The following table gives calculated values for the formation energy, product of resistivity and mean free path and Drude plasma energy of 11 crystals of two elements. All values come from PBE calculations performed in VASP 6.6.1.

| crystal | structure | formation energy (eV/atom) | resistivity × mean free path (×10⁻¹⁶ Ω m²) | Drude plasma energy (eV) |
|---|---|---|---|---|
| V3S2 | R32 | -0.482 | 14.0 | 2.4 |
| Ru2Ge3 | I4/mmm | -0.036 | 12.0 | 4.4 |
| ScB2 | P6/mmm | -0.835 | 10.0 | 5.5 |
| AgPt3 | Cu3Au type | 0.026 | 6.9 | 6.4 |
| Al3Ru2 | I4/mmm | -0.686 | 17.1 | 4.2 |
| FeNi3 | P-6m2 | -0.006 | 6.8 | 5.6 |
| TaW | P4/nmm | -0.074 | 7.2 | 7.4 |
| In2Au | antifluorite | -0.242 | 11.8 | 7.1 |
| SrHg | CsCl type | -0.545 | 14.8 | 5.0 |
| CoCu | P4/nmm | 0.090 | 7.0 | 6.3 |
| Nb3Au | Fm-3m | 0.046 | 8.3 | 5.0 |

A higher formation energy is usually accompanied by a smaller product of resistivity and mean free path in this table. Not every crystal fits. V3S2 has a higher formation energy than ScB2 (-0.482 eV/atom against -0.835 eV/atom), but a larger product of resistivity and mean free path (14.0 ×10⁻¹⁶ Ω m² against 10.0 ×10⁻¹⁶ Ω m²).